## Point defects in crystals that contain oxygen: distance to the site's neighbours, change in volume per atom and gap between filled and empty levels

The table lists the distance to the site's neighbours, change in volume per atom and gap between filled and empty levels of 15 point defects in crystals that contain oxygen, calculated with r2SCAN+rVV10 in VASP.

```
crystal     crystal structure                                           defect  mean distance to neighbours (Å)  change in volume (%)  gap between filled and empty levels (eV)
Bi2TeO2                I4/mmm                                           25% Sb                             2.14                  −1.3                                     0.153
ZrTi2Pb3O9               Pmm2                       Sb-doped, cell of 30 atoms                             2.55                  −1.2                                     0.000
Mg3Zn5O8                   Pm                        F-doped, cell of 32 atoms                             2.16                   2.0                                     0.000
Ba2ZrHfO6               Fm-3m                                            25% V                             2.01                  −1.9                                     0.755
NiH2O2                  P-3m1                       Cu-doped, cell of 45 atoms                             2.08                   0.1                                     0.000
HfSnO4                 I4_1md                                          12.5% N                             2.14                   2.1                                     1.322
La2SiO5                P2_1/c                       Sb-doped, cell of 32 atoms                             1.96                   3.2                                     1.061
Ba2TaAlO6              P4/mmm                       Pb-doped, cell of 40 atoms                             2.28                   7.2                                     0.172
MoO3                     Pnma                                           25% Ag                             1.98                   3.9                                     0.000
CaO2                     C2/c                                            25% Y                             2.35                   1.6                                     0.000
ZrO2                 P4_2/mnm                                            25% F                             2.29                   4.9                                     0.000
CsCuO                    Cmcm                       Pb-doped, cell of 36 atoms                             2.26                   2.7                                     0.000
CdH2O2                  P-3m1                       Ca-doped, cell of 45 atoms                             2.33                   0.9                                     2.378
SnO                    Pmn2_1                                           25% Bi                             2.24                  −4.5                                     0.000
MgZnO2                     Cm  25% La, −2% biaxial strain in the (10-10) plane                             2.25                   8.7                                     0.000
```

The gap between filled and empty levels does not follow the distance to the site's neighbours in any clear way here. The smallest distance to the site's neighbours belongs to Sb-doped La2SiO5 (1.96 Å), the largest distance to the site's neighbours to Sb-doped ZrTi2Pb3O9 (2.55 Å).